A table of point defects in crystals that contain yttrium with their defect formation energy and outward shift of the neighbours

For 13 point defects in crystals that contain yttrium, the table gives the defect formation energy and outward shift of the neighbours. These are calculated values, obtained with MACE-MPA-0+D3(BJ) in MACE 0.3.16.

| crystal | crystal structure | defect | defect formation energy (eV) | mean outward shift of neighbours (Å) |
|---|---|---|---|---|
| YNbO4 | P2/c | Y vacancy, cell of 23 atoms | 13.25 | 0.27 |
| LaYAl2O6 | R32 | La vacancy, cell of 39 atoms | 12.75 | 0.09 |
| YAl3O6 | R3 | Y vacancy, cell of 39 atoms | 11.96 | 0.02 |
| YSc2AlO6 | Cm | Sc vacancy (site 1 of 2), cell of 29 atoms | 10.31 | 0.19 |
| YInO3 | R32 | In vacancy, cell of 29 atoms | 8.11 | 0.27 |
| YGaN2 | P-4m2 | Y vacancy, cell of 31 atoms | 7.29 | 0.10 |
| Y2O3 | R-3c | O vacancy, cell of 29 atoms | 6.85 | 0.12 |
| Y2Hf2O7 | C2/m | O vacancy (4-fold site), cell of 32 atoms | 6.62 | 0.10 |
| LaYO3 | P3m1 | O vacancy (3-fold site), cell of 29 atoms | 5.94 | 0.09 |
| YN | P6_3/mmc | Y vacancy, cell of 47 atoms | 3.84 | 0.26 |
| YSc2N3 | Pmmm | N vacancy (site 1 of 4), cell of 23 atoms | 3.47 | 0.10 |
| YSc2InN4 | P4mm | N vacancy (next to 1 In, 1 Sc and 4 Y), cell of 31 atoms | 2.81 | 0.03 |
| Y2GaInN4 | R-3m | In vacancy, cell of 31 atoms | 2.57 | 0.12 |

Of all the crystals in the table, the Y vacancy in YNbO4 has the highest defect formation energy, 13.25 eV, and the In vacancy in Y2GaInN4 the lowest, 2.57 eV. For these crystals, the outward shift of the neighbours does not rise or fall in any regular way with the defect formation energy. Splitting the table in two, we find a mean defect formation energy of 11.67 eV for the 3 crystals that contain aluminium and of 6.08 eV for the rest. The energies below are for neutral defects, with atoms exchanged with the pure elements.